Distance to the site's neighbours, density of states near the Fermi level and change in volume per atom of point defects in crystals that contain platinum

This brief collects calculated values of distance to the site's neighbours, density of states near the Fermi level and change in volume per atom for 16 point defects in crystals that contain platinum. All calculations were done with r2SCAN in VASP.

| crystal | crystal structure | defect | mean distance to neighbours (Å) | DOS within 0.4 eV of the Fermi level (states/eV per atom) | change in volume (%) |
|---|---|---|---|---|---|
| Pt5Rh3 | I4/mmm | 20% Zn | 2.7342 | 1.038 | -1.98 |
| PtRu5 | Pmmn | 10% Ni | 2.6632 | 1.012 | -1.39 |
| Fe2CoPt | P-6m2 | 25% Al | 2.6740 | 0.797 | -2.20 |
| FeCo3Ni3Pt | P4mm | 16.7% Cu, −1.5% biaxial strain in the (001) plane | 2.5147 | 0.793 | -0.58 |
| PtBiTe | P2_13 | 25% W | 2.5181 | 0.620 | -1.23 |
| MgPt5P | P4/mmm | Ag-doped, cell of 28 atoms | 2.8302 | 0.477 | 0.68 |
| PtBiSb | R3 | 25% In | 2.8151 | 0.415 | -0.93 |
| PtSn | NiAs type | 25% Ag | 2.8644 | 0.401 | 3.24 |
| PtTe2 | CdI2 type | Br-doped, cell of 27 atoms | 2.8638 | 0.386 | 0.31 |
| Al2NiPt | I4/mmm | Au-doped, cell of 32 atoms | 2.8043 | 0.375 | 0.76 |
| PtSi | Pnma | 12.5% Zr | 2.7635 | 0.358 | 3.32 |
| AlPt2 | Pnma | 12.5% Pd | 2.7962 | 0.341 | -0.24 |
| Cu4Ag3Pt | Pmm2 | 12.5% Pd | 2.7182 | 0.309 | 1.78 |
| In2Pt8As | P4/mmm | 12.5% Ag | 2.8631 | 0.275 | 1.01 |
| Pt3IrSi4 | Pm | 6.25% Ga | 2.6322 | 0.203 | 0.34 |
| Pt2Ir2Si3Ge | Pm | 8.33% As | 2.6322 | 0.160 | 0.73 |

- In most cases, a crystal whose change in volume per atom is larger has a lower density of states near the Fermi level.
- Compare PtSn with 25% Ag with Pt3IrSi4 with 6.25% Ga: the change in volume per atom is 3.24 % for PtSn with 25% Ag and 0.34 % for Pt3IrSi4 with 6.25% Ga, so PtSn with 25% Ag has the larger change in volume per atom. Its density of states near the Fermi level, however, is higher, 0.401 states/eV per atom against 0.203 states/eV per atom.
- A further case is PtSi with 12.5% Zr compared with Pt2Ir2Si3Ge with 8.33% As. Although PtSi with 12.5% Zr has the larger change in volume per atom (3.32 % versus 0.73 %), its density of states near the Fermi level is higher, at 0.358 states/eV per atom versus 0.160 states/eV per atom.
- The highest density of states near the Fermi level in the table belongs to Pt5Rh3 with 20% Zn, at 1.038 states/eV per atom, and the lowest to Pt2Ir2Si3Ge with 8.33% As, at 0.160 states/eV per atom.
- Of the crystals listed, 3 contain silicon. Their mean density of states near the Fermi level is 0.240 states/eV per atom, compared with 0.557 states/eV per atom for the others.